All 7 crystals of space group I-42m in the table were run with r2SCAN in GPAW, and the columns give band gap and effective electron mass. Structures came from an earlier relaxation with PBEsol.

```
crystal     band gap (eV)  electron mass (mₑ)
AlGaIn2Sb4          0.594                0.04
ZnCdHg2Te4          0.526                0.04
GaCd2AgTe4          0.974                0.09
MgZn3Te4            2.071                0.15
MgZn3Se4            2.237                0.15
Al3GaSb4            1.169                0.16
Ca2GaAgTe4          1.635                0.22
```

Crystals with a larger effective electron mass mostly have a larger band gap as well, though not in every case. Ca2GaAgTe4 goes against this: its effective electron mass is larger than that of MgZn3Se4 (0.22 mₑ against 0.15 mₑ), yet its band gap is smaller, 1.635 eV against 2.237 eV.